A table of distance to the site's neighbours, change in volume per atom and substitution energy for point defects in crystals that contain molybdenum

Here we look at 12 point defects in crystals that contain molybdenum. Their distance to the site's neighbours, change in volume per atom and substitution energy, given in the table, come from calculations with SevenNet-l3i5+D3(BJ) carried out in SevenNet 0.13.0.

```
crystal	crystal structure	defect	mean distance to neighbours (Å)	change in volume (%)	substitution energy (eV)
MoTeSe	P-6m2	Bi-doped, cell of 24 atoms	2.98	5.1	2.9
Mo2Te3Se	P3m1	Bi-doped, cell of 24 atoms	2.76	1.8	1.6
WMoTe2S2	P3m1	Bi-doped, cell of 24 atoms	2.97	1.7	0.9
MoS2	P6_3/mmc	Br-doped, +0.75% biaxial strain in the (0001) plane, cell of 24 atoms	2.57	0.9	0.6
Mo2TeS3	P3m1	Bi-doped, cell of 24 atoms	3.10	0.6	0.5
Mo4Te3Se5	P3m1	Bi-doped, cell of 36 atoms	2.82	0.4	1.0
Mo2Se3S	P-6m2	Cl-doped, cell of 36 atoms	2.51	0.3	0.3
W2Mo2Se3S5	P3m1	Cl-doped, cell of 36 atoms	2.49	0.2	0.5
W3MoTe2Se6	Pmm2	Sb-doped, cell of 24 atoms	2.71	0.1	0.6
MoSnS4	P-6m2	Ta-doped, cell of 24 atoms	2.47	0.1	-2.8
WMoTeS3	P3m1	Re-doped, cell of 24 atoms	2.53	0.0	0.9
W2Mo2Te3S5	P3m1	As-doped, cell of 36 atoms	2.58	-0.8	-0.2
```

The change in volume per atom ranges from −0.8 % for As-doped W2Mo2Te3S5 up to 5.1 % for Bi-doped MoTeSe. There is a general tendency for the change in volume per atom to be larger in crystals whose substitution energy is higher, even if not every pair follows it.

One exception is Re-doped WMoTeS3 compared with Bi-doped Mo2TeS3. Its substitution energy of 0.9 eV exceeds the 0.5 eV of Bi-doped Mo2TeS3, while its change in volume per atom of 0.0 % is smaller than the 0.6 % of Bi-doped Mo2TeS3. The 8 crystals that contain sulfur have a mean change in volume per atom of 0.4 %, while the others average 1.8 %.

Each defect is neutral, and its energy is calculated for atoms exchanged with the pure elements.